# Table of densities of states near the Fermi level for crystals that contain phosphorus

Here are 12 crystals that contain phosphorus with their densities of states near the Fermi level, calculated with LDA using FLEUR. The crystal structures were relaxed with PBE+D3(BJ) before these calculations. The mean atomic mass in the table is not a calculated result. It follows directly from the formula.

| crystal | mean atomic mass (u) | DOS within 0.2 eV of the Fermi level (states/eV per atom) |
|---|---|---|
| AlBP2 (P-3m1) | 24.93 | 0.32 |
| CoP4 (Immm) | 36.57 | 0.49 |
| RhP4 (Immm) | 45.36 | 0.33 |
| VInP2Br2 (P-6m2) | 64.59 | 0.57 |
| WMoP2Cl2 (P-6m2) | 68.77 | 0.69 |
| AgSbPCl (Amm2) | 74.01 | 0.20 |
| WPCl (P-6m2) | 83.42 | 0.66 |
| ZrMoPI (Pmm2) | 86.26 | 0.54 |
| Zn2HgAsP (P4mm) | 87.45 | 0.37 |
| TaPbPCl (P3m1) | 113.64 | 0.36 |
| Cd2BiPTe6 (P31m) | 123.04 | 0.47 |
| Hg6AsP (P-6m2) | 163.68 | 0.45 |

Between the mean atomic mass and the density of states near the Fermi level there is no clear connection in these results. In terms of density of states near the Fermi level, the range runs from 0.20 states/eV per atom for AgSbPCl up to 0.69 states/eV per atom for WMoP2Cl2.